**The change in volume per atom, maximum atomic spin moment and distance to the site's neighbours of tin-doped crystals**

For 6 tin-doped crystals, the change in volume per atom, maximum atomic spin moment and distance to the site's neighbours were calculated with PBEsol in VASP, and the results are collected in the following table.

\begin{tabular}{lrrrrr}
\hline
crystal & crystal structure & defect & change in volume (\%) & max. spin moment of an atom (μB) & mean distance to neighbours (Å) \\
\hline
LaFeBi2O6 & R3 & Sn-doped, cell of 40 atoms & -0.867 & 3.87 & 2.113 \\
MnCuSb & I-4m2 & Sn-doped, cell of 24 atoms & -0.381 & 3.82 & 2.592 \\
FeCo & CsCl type & Sn-doped, cell of 32 atoms & 2.103 & 2.72 & 2.528 \\
AlBiO3 & R3c & Sn-doped, cell of 40 atoms & -0.414 & 0.34 & 2.311 \\
Al2Fe & I4/mmm & Sn-doped, cell of 27 atoms & 2.377 & 0.18 & 2.768 \\
AlCuCl4 & P-42c & Sn-doped, cell of 24 atoms & 5.889 & 0.14 & 2.549 \\
\hline
\end{tabular}

Of all entries, the change in volume per atom of Sn-doped AlCuCl4 is the largest, with 5.889 %. The change in volume per atom of Sn-doped LaFeBi2O6 is the smallest, with -0.867 %. The maximum atomic spin moment and the change in volume per atom are broadly related in the opposite sense, a larger maximum atomic spin moment usually going with a smaller change in volume per atom.

The tendency does not hold for Sn-doped MnCuSb and Sn-doped AlBiO3. Here Sn-doped MnCuSb has the larger maximum atomic spin moment (3.82 μB, against 0.34 μB for Sn-doped AlBiO3), but its change in volume per atom, -0.381 %, is larger than the -0.414 % found for Sn-doped AlBiO3. Of the crystals listed, 3 contain aluminium. Their mean change in volume per atom is 2.617 %, against 0.285 % for the others.